For 6 crystals of space group P6_3mc I computed band gap, formation energy, lattice parameter a and density at the PW91 level in SIESTA. The table gives the values.

```
crystal  band gap (eV)  formation energy (eV/atom)  a (Å)  density (g/cm³)
LuAuGe           0.000                      -0.745  4.454            11.99
TiRuWC           0.000                      -0.383  2.972            11.11
LuPdGe           0.000                      -0.884  4.393            10.15
LuCdGe           0.000                      -0.354  4.740             9.24
TiAlWC           0.000                      -0.524  3.027             8.28
Al2GaN3          3.087                      -1.281  3.162             4.14
```

Of all the crystals, LuCdGe has the largest lattice parameter a, at 4.740 Å, and TiRuWC has the smallest, at 2.972 Å. No clear connection between the density and the lattice parameter a shows up in these results.